### Crystals of three elements: minimum direct gaps

Calculated with PBEsol in FLEUR, the minimum direct gaps of 9 crystals of three elements are summarized in the following table. For the geometries, we relied on an earlier relaxation with PBE. From the formula alone, the mean atomic mass is fixed, so it is not a computed result.

```
crystal          minimum direct gap (eV)  mean atomic mass (u)
SnPbTe2 (Pmm2)                       0.2                   145
Ga4As3P (P3m1)                       0.4                    67
ScInN2 (P-3m1)                       1.1                    47
HfTi3O8 (P2/m)                       2.0                    38
SrMg2N2 (P-3m1)                      1.7                    33
Sc3GaO6 (R3)                         4.3                    30
ScAlO3 (I4/mcm)                      2.8                    24
LiBeP (P4/nmm)                       1.5                    16
NaLi7O4 (P-43m)                      4.3                    11
```

There is a clear tendency for the minimum direct gap to be smaller in crystals whose mean atomic mass is higher. For HfTi3O8 and LiBeP, the trend does not hold: the mean atomic mass is 38 u for HfTi3O8 and 16 u for LiBeP, whereas the minimum direct gap is 2.0 eV and 1.5 eV, respectively, so the minimum direct gap of HfTi3O8 is larger.